These 18 crystals of two elements are listed with their degree of spin polarisation near the Fermi level, mean nearest-neighbour distance and density, which we calculated with PBE in VASP.

| crystal | degree of spin polarisation (%) | mean nearest-neighbour distance (Å) | density (g/cm³) |
|---|---|---|---|
| HoTe (rock salt) | 91 | 3.13 | 7.90 |
| Nd3Tl (Cu3Au type) | 73 | 3.53 | 8.52 |
| FeAu (R-3m) | 70 | 2.77 | 13.72 |
| CoCu (NiAs type) | 67 | 2.49 | 8.88 |
| Fe3Ni5 (Pmm2) | 65 | 2.49 | 8.53 |
| FeNi2 (Cmmm) | 62 | 2.50 | 8.58 |
| Fe3Co7 (P3m1) | 61 | 2.47 | 8.67 |
| CoCu2 (P-3m1) | 56 | 2.52 | 8.87 |
| Fe3C2 (I4/mmm) | 43 | 1.89 | 6.92 |
| CrB2 (P6/mmm) | 41 | 1.90 | 5.31 |
| Co4Ir (C2/m) | 39 | 2.48 | 12.11 |
| Fe4As (P-43m) | 35 | 2.24 | 6.50 |
| Ni3Ru (R-3m) | 34 | 2.52 | 9.76 |
| Ru2Ge3 (I4/mmm) | 13 | 2.62 | 9.36 |
| CoMo3 (P4/mmm) | 10 | 2.67 | 9.80 |
| Mg7Ti (P-6m2) | 8 | 3.09 | 2.06 |
| Co3Ru (Cu3Au type) | 6 | 2.53 | 10.09 |
| MnRu3 (Pmmm) | 6 | 2.63 | 11.13 |

Split the table: the 4 crystals that contain ruthenium average 15 % in degree of spin polarisation near the Fermi level, the remaining ones 52 %. Sorting by degree of spin polarisation near the Fermi level does not put the density in any recognisable order.